The table below gives the outward shift of the neighbours and defect formation energy of 8 platinum vacancies in crystals that contain silicon, which I calculated with PBE in VASP.

```
crystal    crystal structure                                                                 defect  mean outward shift of neighbours (Å)  defect formation energy (eV)
HfPtSi                  Pnma                                           Pt vacancy, cell of 23 atoms                                 -0.05                           2.9
PtSi                    Pnma                                           Pt vacancy, cell of 31 atoms                                 -0.11                           0.3
NiPt3Si4                I4mm                            Pt vacancy (10-fold site), cell of 31 atoms                                 -0.06                           2.5
PdPtSi2               Pmc2_1    Pt vacancy, −2% biaxial strain in the (001) plane, cell of 31 atoms                                 -0.11                           1.6
Sc2Pt3Si2               Pbam                             Pt vacancy (4-fold site), cell of 27 atoms                                 -0.12                           2.8
V6PtSi                  Pm-3                                           Pt vacancy, cell of 31 atoms                                 -0.05                           4.5
TiPtSi                 I-4m2  Pt vacancy, −0.8% biaxial strain in the (001) plane, cell of 23 atoms                                 -0.14                           3.3
NiPtSi                 I-4m2                                           Pt vacancy, cell of 23 atoms                                 -0.11                           2.5
```

The defect formation energy and the outward shift of the neighbours do not follow each other in any clear way here. The defect formation energy is highest for the Pt vacancy in V6PtSi and lowest for the Pt vacancy in PtSi.